Calculated ionisation energy and band gap for sheets that contain magnesium

Below are ionisation energy and band gap of 9 sheets that contain magnesium. All values were calculated with PBE+D3(BJ) using Quantum ESPRESSO.

| crystal | form | ionisation energy (eV) | band gap (eV) |
|---|---|---|---|
| MgCdCl4 | 2 layers | 7.943 | 4.2 |
| Mg2ZnCl6 | 2 layers | 7.932 | 4.7 |
| MgZnCl4 | 3 layers | 7.925 | 4.4 |
| Mg2BrCl3 | single layer | 7.857 | 5.6 |
| Mg2Br3Cl | 2 layers | 7.306 | 4.8 |
| MgI2 | turned 180°, I over I | 6.318 | 3.5 |
| Mg2SnBr6 | 2 layers | 6.228 | 2.8 |
| MgPb3I8 | 2 layers | 6.097 | 2.5 |
| MgSn2O3 | 2 layers | 4.573 | 1.5 |

Crystals with a higher ionisation energy mostly have a larger band gap as well. Counterexample: MgCdCl4, ionisation energy 7.943 eV, band gap 4.2 eV, against Mg2BrCl3, ionisation energy 7.857 eV, band gap 5.6 eV. The ionisation energy is higher for MgCdCl4, the band gap smaller.